Below are the surface energy and mean nearest-neighbour distance of 14 films with (100) faces that contain oxygen. None of these numbers are measured. They come from rigid-ion Morse calculations done in LAMMPS.

| crystal | crystal structure | film | surface energy (J/m²) | mean nearest-neighbour distance (Å) |
|---|---|---|---|---|
| ZrO2(100) | P2_1/c | 15.2 Å | 2.677 | 2.10 |
| Mg3ZnO4(100) | I4/mmm | 8.5 Å | 1.083 | 2.09 |
| SnO2(100) | P4_2/nmc | 7.2 Å | 1.753 | 2.02 |
| SrCaTi2O6(100) | I-42m | 10.8 Å | 1.580 | 2.00 |
| Mg2ZnO3(100) | P2_1/m | 10.2 Å | 2.741 | 1.99 |
| MgZnO2(100) | Pmn2_1 | 8.2 Å | 1.273 | 1.94 |
| MgO(100) | P4_2/mnm | 8.3 Å | 0.927 | 1.92 |
| TiSnO4(100) | I-4m2 | 7.7 Å | 1.675 | 1.91 |
| TiO2(100) | P4_2/mnm | 6.9 Å | 1.843 | 1.86 |
| ZrTiO4(100) | Pmn2_1 | 7.8 Å | 0.900 | 1.85 |
| GeO2(100) | rutile | 11.0 Å | 2.099 | 1.83 |
| Al2O3(100) | C2/m | 5.7 Å | 1.699 | 1.75 |
| MgSiO3(100) | C2/m | 18.5 Å | 0.886 | 1.70 |
| SiO2(100) | I4_1/amd | 7.1 Å | 1.775 | 1.67 |

- Looking at the mean nearest-neighbour distance, the range runs from 1.67 Å for SiO2(100) up to 2.10 Å for ZrO2(100).
- For these crystals, knowing the mean nearest-neighbour distance does not help much in guessing the surface energy.
- The mean nearest-neighbour distance is almost identical for TiO2(100) (1.86 Å) and ZrTiO4(100) (1.85 Å), while the surface energy is quite different: 1.843 J/m² against 0.900 J/m².